# Point defects in crystals that contain tellurium, outward shift of the neighbours and maximum shift of a host atom

The table lists outward shift of the neighbours and maximum shift of a host atom for 7 point defects in crystals that contain tellurium, all computed with CHGNet 0.3.0 in the chgnet package.

```
crystal      crystal structure                                                                  defect  mean outward shift of neighbours (Å)  max. shift of a host atom (Å)
Ge2TeS                      Pm   Te vacancy, +0.8% biaxial strain in the (001) plane, cell of 31 atoms                                  -0.3                          0.859
MgZn2Te3                  P3m1                       Zn-on-Te antisite (site 5 of 6), cell of 36 atoms                                   0.0                          0.057
HgCdTe2                    R3m                                            Cd vacancy, cell of 27 atoms                                   0.0                          0.227
MgTe                  wurtzite  Mg vacancy, −0.5% biaxial strain in the (0001) plane, cell of 35 atoms                                   0.0                          0.079
Al3Ga2InTe6                  –                              Al-on-Ga antisite, sheet, cell of 36 atoms                                   0.1                          0.373
Bi4Te3Se3                    –                       Te vacancy (3-fold site), sheet, cell of 19 atoms                                   0.1                          0.258
Zn6TeSeS4                 P3m1                        Te-on-S antisite (site 4 of 4), cell of 36 atoms                                   0.2                          0.224
```

In this set, the maximum shift of a host atom shows no clear trend with the outward shift of the neighbours. The maximum shift of a host atom ranges from 0.057 Å for the Zn-on-Te antisite in MgZn2Te3 to 0.859 Å for the Te vacancy in Ge2TeS.